# The minimum direct gaps of crystals of space group P4/mmm, calculated

Calculated values of minimum direct gaps follow for 9 crystals of space group P4/mmm. Method: B3LYP. Program: the unnamed code. Crystal structures were relaxed with r2SCAN before these calculations. Unlike the other columns, mean atomic mass follows from the formula alone.

| crystal | mean atomic mass (u) | minimum direct gap (eV) |
|---|---|---|
| Cd2AgCCl | 76.03 | 2.0 |
| HfTiPb2O6 | 73.68 | 3.2 |
| Ba2HfTiO6 | 59.70 | 3.7 |
| Ba2TiSnO6 | 53.72 | 3.8 |
| Ba2ZrTiO6 | 50.97 | 3.8 |
| Sr2HfTiO6 | 49.76 | 3.9 |
| HfTiGe2O6 | 46.76 | 3.2 |
| RbKNb2O6 | 40.64 | 3.2 |
| Sr2NbAlO6 | 39.11 | 2.7 |

Sr2HfTiO6 has the largest minimum direct gap in the table, at 3.9 eV, and Cd2AgCCl the smallest, at 2.0 eV. The minimum direct gap and the mean atomic mass show no obvious connection here. Taking the 6 crystals that contain titanium, the minimum direct gap averages 3.6 eV, against 2.6 eV for the remainder. Calculations of this kind do not show whether all of these crystals can be made. Some exist only on paper.